Below are Fermi velocity and net spin moment per atom for 14 crystals that contain tellurium. Every value comes from PBE calculations done in FLEUR. For the structures, a prior PBEsol relaxation was used.

```
crystal   structure  mean Fermi velocity (×10⁵ m/s)  net moment per atom (μB)
CrFeTe2       P-3m1                             3.9                       1.0
EuTe      rock salt                             1.7                       3.5
CsNdTe2        R-3m                             0.3                       0.8
CrFeTeSe       P3m1                             3.1                       1.0
CrAgTeSe        R3m                             3.7                       0.8
Gd2TeSe        R-3m                             2.1                       0.0
Mn2TeO         R-3m                             2.4                       0.0
GdScTe2        R-3m                             3.0                       1.7
Mn2TeSe       P-6m2                             3.3                       0.0
Mn2TeS         R-3m                             2.3                       0.0
MnCrTe2       P-3m1                             3.2                       1.8
CrCuTeSe       P3m1                             3.3                       0.8
MnZnTe2        R-3m                             5.0                       1.0
MnPdTe2       P-3m1                             5.5                       0.9
```

Of all entries, MnPdTe2 comes out with the highest Fermi velocity (5.5 ×10⁵ m/s) and CsNdTe2 with the lowest Fermi velocity (0.3 ×10⁵ m/s). Plotted against each other, net spin moment per atom and Fermi velocity scatter without a clear trend in this set. These calculations do not show whether all of these crystals can be made. Some exist only on paper.